### Table of band gap and effective electron mass for sheets that contain tellurium

For 6 sheets that contain tellurium we computed the band gap and effective electron mass at the r2SCAN level in VASP. The results are given in the following table. The geometries come from an earlier relaxation with r2SCAN+rVV10.

```
crystal               form  band gap (eV)  electron mass (mₑ)
MoTe4Br       single layer           1.26               0.471
WMoTe4        single layer           1.17               0.400
Ge2Sb4Te5Se3  single layer           0.76               0.141
MoTeSe            2 layers           0.71               0.580
SnBiSbTe4         2 layers           0.63               0.134
GeSnSb4Te8    single layer           0.62               0.098
```

Crystals with a larger effective electron mass tend to have a larger band gap as well, though not in every case. The trend does not hold for MoTeSe and WMoTe4. The effective electron mass is 0.580 mₑ for MoTeSe and 0.400 mₑ for WMoTe4, while the band gap is 0.71 eV for MoTeSe, which is smaller than the 1.17 eV of WMoTe4. Looking at the effective electron mass, MoTeSe comes out on top with 0.580 mₑ, and GeSnSb4Te8 comes last with 0.098 mₑ.